Calculated minimum direct gaps of crystals that contain oxygen

This table holds the minimum direct gaps that I calculated for 8 crystals that contain oxygen. The calculations were done with HSE06@PBE in GPAW. The geometries had been relaxed with r2SCAN before I ran these calculations. I did not calculate the mean atomic mass. It is taken from the formula of each crystal.

```
crystal        structure  minimum direct gap (eV)  mean atomic mass (u)
HfGeSn2O8           Cmm2                      3.6                    51
SiO2            fluorite                      3.6                    20
Cs2HgO2           I4/mmm                      3.7                   100
WSnO5               I4mm                      4.3                    55
NbGaO4            P2_1/c                      4.3                    38
PbSO3             P2_1/m                      4.4                    57
Hf4SiGeSn2O16      P-4m2                      5.2                    55
SiGeO4              Fmmm                      6.1                    27
```

Averaged over the 3 crystals that contain germanium, the minimum direct gap is 5.0 eV, against 4.1 eV for the remaining ones. In this table, knowing the mean atomic mass of a crystal tells me little about its minimum direct gap.